**Results for crystals of two elements: density and minimum direct gap**

This table holds calculated values of density and minimum direct gap for 10 crystals of two elements. The calculations used PBEsol+U and were run in the unnamed code. The mean atomic mass column is computed from the chemical formula alone.

| crystal | density (g/cm³) | minimum direct gap (eV) | mean atomic mass (u) |
|---|---|---|---|
| Li2S (P6_3/mmc) | 1.86 | 3.45 | 15.3 |
| TiO2 (rutile) | 4.22 | 2.32 | 26.6 |
| SiO2 (P4_2/mnm) | 4.23 | 5.35 | 20.0 |
| Cu2S (Cmcm) | 5.51 | 0.98 | 53.1 |
| ZnTe (zinc blende) | 5.71 | 1.30 | 96.5 |
| GeO2 (P4_2/mnm) | 6.14 | 1.57 | 34.9 |
| GeO2 (rutile) | 6.14 | 1.57 | 34.9 |
| Cu3N (ReO3 type) | 6.15 | 1.75 | 51.2 |
| SnO2 (rutile) | 6.85 | 0.92 | 50.2 |
| SnO2 (P4_2/mnm) | 6.85 | 0.92 | 50.2 |

The table shows a tendency for the density to drop as the minimum direct gap rises. An exception appears between Cu3N (minimum direct gap 1.75 eV, density 6.15 g/cm³) and Cu2S (minimum direct gap 0.98 eV, density 5.51 g/cm³). The minimum direct gap is larger for Cu3N, but its density is higher.